### Crystals of the Cu3Au type: calculated lattice parameter a, density of states near the Fermi level and formation energy

This table summarises the lattice parameter a, density of states near the Fermi level and formation energy of 6 crystals of the Cu3Au type. Each value comes from an SCAN calculation run in GPAW.

```
crystal  a (Å)  DOS within 0.2 eV of the Fermi level (states/eV per atom)  formation energy (eV/atom)
Al3Rh    3.840                                                       0.29                      −0.611
LuGa3    4.141                                                       0.36                      −0.564
Al3Cu    3.885                                                       0.36                      −0.071
ScGa3    4.071                                                       0.41                      −0.586
ScPd3    3.966                                                       0.60                      −0.914
LaPb3    4.918                                                       0.62                      −0.647
```

Crystals with a larger lattice parameter a generally have a higher density of states near the Fermi level as well, although the trend is not without exceptions. LuGa3 and ScPd3 go against this tendency. LuGa3 has the larger lattice parameter a (4.141 Å against 3.966 Å), yet its density of states near the Fermi level is lower (0.36 states/eV per atom against 0.60 states/eV per atom). At 4.918 Å, the lattice parameter a of LaPb3 is the largest in the set. At the other end, Al3Rh has a lattice parameter a of 3.840 Å.